### Density of states near the Fermi level and change in volume per atom calculated for point defects in crystals that contain ruthenium

The table below gives the density of states near the Fermi level and change in volume per atom of 14 point defects in crystals that contain ruthenium. All values were obtained from PBEsol calculations carried out in the unnamed plane-wave code.

| crystal | crystal structure | defect | DOS within 0.4 eV of the Fermi level (states/eV per atom) | change in volume (%) |
|---|---|---|---|---|
| Sr3ZrTiRuO9 | P3m1 | 16.7% La | 0.22 | 0.14 |
| RuB2 | Pmmn | Pd-doped, cell of 48 atoms | 0.29 | 0.46 |
| HfRu | Cmmm | Ag-doped, −2% biaxial strain in the (110) plane, cell of 32 atoms | 0.36 | 0.61 |
| Al6Ni3PtRu2 | P4/mmm | Ag-doped, cell of 48 atoms | 0.40 | 0.55 |
| Ti4NbRu5 | P4/m | Hf-doped, cell of 30 atoms | 0.44 | 1.14 |
| Sr2RuO4 | I4/mmm | 5% Cl | 0.45 | 4.02 |
| YRu2Si2 | I4/mmm | Hf-doped, cell of 25 atoms | 0.47 | -1.54 |
| Al6Co3NiRu2 | Pmmm | Ga-doped, cell of 24 atoms | 0.48 | 0.12 |
| BaRuO3 | P6_3/mmc | S-doped, cell of 30 atoms | 0.66 | 4.17 |
| TiVRuC | P-3m1 | B-doped, cell of 32 atoms | 0.70 | 0.58 |
| AlRu | CsCl type | W-doped, cell of 64 atoms | 0.72 | 0.58 |
| CaRu4Sn6 | I-42m | Al-doped, cell of 33 atoms | 0.76 | -0.84 |
| NbRu3 | Cu3Au type | 11.1% Zr | 1.12 | 0.55 |
| CeRu2Si2 | I4/mmm | 10% Ni | 1.42 | -0.96 |

No clear relationship between the density of states near the Fermi level and the change in volume per atom is apparent in this table. Values of the density of states near the Fermi level range from 0.22 states/eV per atom for Sr3ZrTiRuO9 with 16.7% La to 1.42 states/eV per atom for CeRu2Si2 with 10% Ni.